In this table, 8 films with (100) faces appear with their electron affinity, ionisation energy and band gap. None of the numbers were measured. All were calculated with r2SCAN+rVV10 in the unnamed plane-wave code. Before these calculations, the crystal structures had been relaxed with PBEsol.

| crystal | crystal structure | film | electron affinity (eV) | ionisation energy (eV) | band gap (eV) |
|---|---|---|---|---|---|
| HfO2(100) | Pca2_1 | 5.2 Å | 3.173 | 7.717 | 4.544 |
| NaLiAl2Se4(100) | C222_1 | 9.1 Å | 3.653 | 5.043 | 1.390 |
| AlIn2Cu3O6(100) | C2/m | 15.2 Å | 4.352 | 5.017 | 0.665 |
| Ga5Sb3AsN(100) | – | 8 Å, N at the surface | 3.950 | 4.932 | 0.982 |
| Ga5Sb3As2(100) | – | 8 Å, As at the surface | 3.960 | 4.916 | 0.956 |
| Al3Ga2Sb5(100) | C2 | 9.7 Å | 4.154 | 4.715 | 0.562 |
| Mg4ZnO5(100) | C2/m | 12.9 Å | 3.877 | 4.424 | 0.547 |
| SrYCoO4(100) | I4mm | 3.7 Å | 2.553 | 3.604 | 1.051 |

Of all entries, HfO2(100) has the largest band gap (4.544 eV) and Mg4ZnO5(100) the smallest (0.547 eV). As a tendency, band gap drops as electron affinity grows. Entries with a larger electron affinity generally show a smaller band gap. For AlIn2Cu3O6(100) and Mg4ZnO5(100) the tendency is reversed: electron affinity 4.352 eV against 3.877 eV, band gap 0.665 eV against 0.547 eV, so AlIn2Cu3O6(100) has the larger electron affinity but the larger band gap.